### Calculated maximum zone-centre phonon frequency without LO shift, volume per atom and minimum optical phonon frequency of crystals that contain germanium

This page collects maximum zone-centre phonon frequency without LO shift, volume per atom and minimum optical phonon frequency for 15 crystals that contain germanium. All values come from PBEsol calculations in VASP.

```
crystal,structure,"max. phonon at Γ, no LO shift (cm⁻¹)",volume per atom (Å³),min. optical phonon at Γ (cm⁻¹)
Ge3SnTe4,R3m,132.40,27.677,40.9
Ge3SnTe4,Pmmm,137.47,27.109,-73.6
CdCoNiGe,P4mm,249.10,13.186,98.0
SrMg2InGe,I4mm,254.79,24.997,86.7
HfTiGe,P4/nmm,262.87,17.755,98.1
SrRh2Ge2,I4/mmm,264.38,18.597,125.2
MgCu2Ge,Heusler,270.22,13.984,99.3
SiGe7,P-43m,378.63,22.709,73.8
Si2Ge,P3m1,485.25,20.839,72.7
Si3Ge,P-6m2,491.95,20.613,66.3
BaGeO3,Amm2,704.35,13.933,99.0
Sr2TiGeO6,Fm-3m,810.45,11.400,44.0
HfGeSn2O8,Pmmm,820.60,11.627,71.8
SiGeO4,P-42_1m,873.06,8.710,185.5
Si4GeSnN8,Pm,1052.67,11.616,87.2
```

The table places Ge3SnTe4 (R3m) at one end of the volume per atom range, with 27.677 Å³, and SiGeO4 at the other, with 8.710 Å³. In most cases, a higher maximum zone-centre phonon frequency without LO shift goes together with a smaller volume per atom.

The tendency does not hold for Si2Ge and CdCoNiGe. With 485.25 cm⁻¹ against 249.10 cm⁻¹, Si2Ge has the higher maximum zone-centre phonon frequency without LO shift, yet its volume per atom (20.839 Å³) is larger than that of CdCoNiGe (13.186 Å³). A mean volume per atom of 11.418 Å³ holds for the 4 crystals that contain oxygen, against 19.917 Å³ for the remaining ones. We list imaginary phonon frequencies as negative numbers here. Any negative entry shows that the structure is unstable in this form.